# Crystals that contain hafnium and their volume per atom, density, formation energy and minimum optical phonon frequency

We calculated the volume per atom, density, formation energy and minimum optical phonon frequency of 10 crystals that contain hafnium at the MACE-MPA-0 level with MACE. The values are listed in the table below.

| crystal | structure | volume per atom (Å³) | density (g/cm³) | formation energy (eV/atom) | min. optical phonon at Γ (cm⁻¹) |
|---|---|---|---|---|---|
| HfSnTe4 | I-4 | 39.57 | 5.6 | −0.298 | 33.84 |
| HfW2 | cubic Laves | 18.52 | 16.3 | −0.176 | 104.57 |
| HfTaSi | Fmmm | 17.34 | 12.4 | −0.632 | 70.08 |
| HfTiN | Pmn2_1 | 13.94 | 9.5 | −1.282 | 63.11 |
| La2MgHfO6 | R-3 | 13.29 | 7.2 | −3.506 | −50.07 |
| HfZn3SnO7 | I4mm | 13.06 | 6.4 | −1.629 | −244.58 |
| HfNbNi6 | P-6m2 | 12.67 | 10.2 | −0.400 | 98.41 |
| Zr4HfCN4 | R3m | 12.28 | 8.3 | −1.617 | 80.05 |
| Hf5CO4 | R-3m | 11.81 | 13.6 | −2.177 | 52.97 |
| HfW4C5 | P-6m2 | 10.69 | 15.1 | −0.131 | 69.12 |

Crystals with a higher minimum optical phonon frequency generally also have a higher density, although the trend is not without exceptions. Zr4HfCN4 and Hf5CO4 depart from this trend: Zr4HfCN4 has the higher minimum optical phonon frequency (80.05 cm⁻¹ against 52.97 cm⁻¹), yet its density is lower (8.3 g/cm³ against 13.6 g/cm³). A comparison of HfNbNi6 with HfW4C5 gives a further counter-example. Despite its higher minimum optical phonon frequency (98.41 cm⁻¹, against 69.12 cm⁻¹ for HfW4C5), HfNbNi6 shows a density of 10.2 g/cm³, which is lower than the value of 15.1 g/cm³ obtained for HfW4C5. HfW2 shows the highest density of all entries, 16.3 g/cm³. At the other end of the range lies HfSnTe4, with 5.6 g/cm³.

Imaginary phonon frequencies are listed here as negative numbers. Their presence shows that the structure is not stable in the form considered.